Using PBE in GPAW, I worked out the densities of states near the Fermi level for 12 crystals of three elements, and these calculated values make up the table below. All structures had first been relaxed with PBEsol, and these relaxed structures were then used for the calculations. The column for mean atomic mass follows from the formula alone and did not need any calculation.

```
crystal,structure,DOS within 0.2 eV of the Fermi level (states/eV per atom),mean atomic mass (u)
SiSn4C3,P3m1,0.3,67.37
BaPtSi3,I4mm,0.3,83.33
In2CO,P-6m2,0.1,64.41
Si4GeSn3,P2,0.0,67.64
SiSn3Pb2,P3m1,0.2,133.10
Ti2Al4W3,C222,0.8,83.91
V6GaSi,Pm-3,1.6,50.43
TiAl4Ni,Amm2,0.5,35.75
NbAlC2,P3m1,0.2,35.98
TaCo6W,P-6m2,0.9,89.80
Si3GeC2,I-4m2,0.2,30.15
Al5Ni2Cu,Pm,0.4,39.48
```

Knowing the density of states near the Fermi level of a crystal in this table does not say much about its mean atomic mass. Of the crystals in the table, V6GaSi has the highest density of states near the Fermi level (1.6 states/eV per atom) and Si4GeSn3 has the lowest density of states near the Fermi level (0.0 states/eV per atom). For the 3 crystals that contain tin, the average density of states near the Fermi level comes to 0.2 states/eV per atom, against 0.6 states/eV per atom for the remaining crystals.